We calculate minimum direct gap, electron affinity and surface energy for 13 films that contain zinc with r2SCAN, running VASP, and list the results below.

| crystal | crystal structure | film | minimum direct gap (eV) | electron affinity (eV) | surface energy (J/m²) |
|---|---|---|---|---|---|
| ZnCdTe2(010) | Cm | 4.4 Å | 2.56 | 3.046 | 0.234 |
| ZnTe(110) | zinc blende | 8.6 Å | 2.33 | 3.126 | 0.317 |
| Zn5TeSe2S2(100) | Imm2 | 4.0 Å | 2.30 | 3.089 | 0.335 |
| ZnSe(10-10) | P6_3mc | 6.9 Å | 2.09 | 3.794 | 0.467 |
| ZnCdO2(110) | P4/mmm | 4.5 Å | 2.07 | 4.348 | 0.624 |
| ZnCd2Se2S(100) | I-4m2 | 6.3 Å | 2.00 | 3.869 | 0.440 |
| ZnHgSe2(11-20) | R3m | 4.1 Å | 1.98 | 3.886 | 0.203 |
| ZnIn2Se4(101) | I-42m | 5.1 Å | 1.94 | 4.799 | 0.377 |
| ZnHg2TeS2(100) | Imm2 | 4.3 Å | 1.94 | 3.749 | 0.180 |
| ZnO(110) | zinc blende | 6.4 Å | 1.71 | 4.381 | 1.149 |
| ZnIn4P4S(11-20) | R3m | 8.2 Å | 1.62 | 3.880 | 0.643 |
| ZnSiN2(11-20) | P3m1 | 4.6 Å | 1.44 | 4.247 | 1.511 |
| ZnHg2Te3(010) | Imm2 | 6.9 Å | 1.29 | 3.914 | 0.184 |

The minimum direct gap is largest for ZnCdTe2(010) (2.56 eV) and smallest for ZnHg2Te3(010) (1.29 eV). The table shows the electron affinity mostly running against the minimum direct gap: larger minimum direct gap, smaller electron affinity. Not every pair follows the pattern. For ZnCdO2(110) and ZnIn4P4S(11-20), the minimum direct gaps are 2.07 eV and 1.62 eV, so ZnCdO2(110) has the larger minimum direct gap, yet the electron affinities are 4.348 eV and 3.880 eV, and the electron affinity of ZnCdO2(110) is the larger one. One more counterexample comes from ZnIn2Se4(101) and ZnHg2Te3(010). For minimum direct gap, we get 1.94 eV for ZnIn2Se4(101) and 1.29 eV for ZnHg2Te3(010). For electron affinity, we get 4.799 eV for ZnIn2Se4(101) and 3.914 eV for ZnHg2Te3(010). So ZnIn2Se4(101) has the larger minimum direct gap but the larger electron affinity. For the 3 entries that contain cadmium, the mean minimum direct gap comes to 2.21 eV. The other entries give 1.86 eV.